This table contains 11 crystals that contain manganese. Their density of states near the Fermi level, degree of spin polarisation near the Fermi level and net spin moment per atom were computed with PBE in FLEUR. The crystal structures had previously been relaxed with PBEsol.

```
crystal     structure  DOS within 0.2 eV of the Fermi level (states/eV per atom)  degree of spin polarisation (%)  net moment per atom (μB)
MnFeCoPd         Pmmm                                                       0.83                            57.27                     2.144
Mn2FePt         F-43m                                                       1.12                            32.19                     1.897
MnCo4Ni3        P-4m2                                                       0.92                            29.72                     1.416
Mn2FeNi4Pt       Pmm2                                                       1.13                            22.34                     1.276
MnFeNi5Pt      P4/mmm                                                       0.75                            33.80                     1.223
Mn2PtMo         F-43m                                                       1.13                            10.32                     1.178
MnPd2Ge       Heusler                                                       0.49                            11.56                     1.008
MnAlFeAs         P2_1                                                       0.59                            59.14                     0.769
MnBe2Co       Heusler                                                       0.40                            26.80                     0.752
MnMoP2          P-3m1                                                       0.47                             1.43                     0.359
MnMo3P4         P-6m2                                                       0.49                             4.35                     0.075
```

The largest net spin moment per atom in the table is found for MnFeCoPd (2.144 μB), the smallest for MnMo3P4 (0.075 μB). A general tendency is observed for the net spin moment per atom and the density of states near the Fermi level to rise together. One departure is seen for MnFeCoPd, whose net spin moment per atom of 2.144 μB is larger than the 1.178 μB of Mn2PtMo, while its density of states near the Fermi level of 0.83 states/eV per atom is lower than the 1.13 states/eV per atom of Mn2PtMo. Crystals that contain molybdenum, 3 in number, average 0.537 μB in net spin moment per atom, while the remaining crystals average 1.311 μB.